**Calculated densities of states near the Fermi level of crystals of four elements**

For 11 crystals of four elements, I calculated the densities of states near the Fermi level with BLYP in Quantum ESPRESSO. The results are in the table below. For the structures themselves, I relied on an earlier relaxation with PBEsol. The mean atomic mass is simply derived from the formula and is not a calculated result.

```
crystal	structure	mean atomic mass (u)	DOS within 0.2 eV of the Fermi level (states/eV per atom)
HfTi2WSi4	Pm	71	0.57
TiNb2MoN4	P3m1	48	0.47
CoNiBi2O6	P4mm	63	0.39
Cs2HfTiBr6	P-3m1	97	0.30
CoNiSb2O6	P4mm	46	0.42
CdSiTeC	P3m1	70	0.27
GaAgSO	P3m1	56	0.39
Al3NiRhRu	P4mm	57	0.27
NaCuICl	P4/mmm	62	0.12
MnWSeS	P3m1	87	0.75
HfTa2WSi4	Pm	105	0.49
```

The density of states near the Fermi level ranges from 0.12 states/eV per atom for NaCuICl to 0.75 states/eV per atom for MnWSeS. The density of states near the Fermi level does not follow the mean atomic mass in any clear way here. For CoNiBi2O6 and NaCuICl, the mean atomic mass hardly differs (63 u against 62 u), while the density of states near the Fermi level differs clearly (0.39 states/eV per atom against 0.12 states/eV per atom).